Listed here are the mean nearest-neighbour distance, formation energy and net spin moment per atom of 9 crystals that contain platinum. Each value was computed with PBEsol in the unnamed code.

\begin{tabular}{lrrrr}
\hline
crystal & structure & mean nearest-neighbour distance (Å) & formation energy (eV/atom) & net moment per atom (μB) \\
\hline
MnCoPt6 & P4mm & 2.71 & -0.17 & 0.00 \\
CoNiPt6 & P4/mmm & 2.70 & -0.06 & 0.00 \\
CoPtB & Ima2 & 2.08 & -0.12 & 0.22 \\
Cu2PtRh & P4/mmm & 2.55 & 0.05 & 0.25 \\
CoPt2 & I4/mmm & 2.60 & -0.09 & 0.88 \\
VPt & CsCl type & 2.67 & -0.20 & 0.97 \\
CoPt & R-3m & 2.62 & -0.02 & 1.06 \\
FePdPt2 & P4/mmm & 2.72 & -0.15 & 1.10 \\
FeCo3Ni3Pt & P-4m2 & 2.47 & -0.04 & 1.24 \\
\hline
\end{tabular}

The formation energy and the net spin moment per atom show no clear relation here.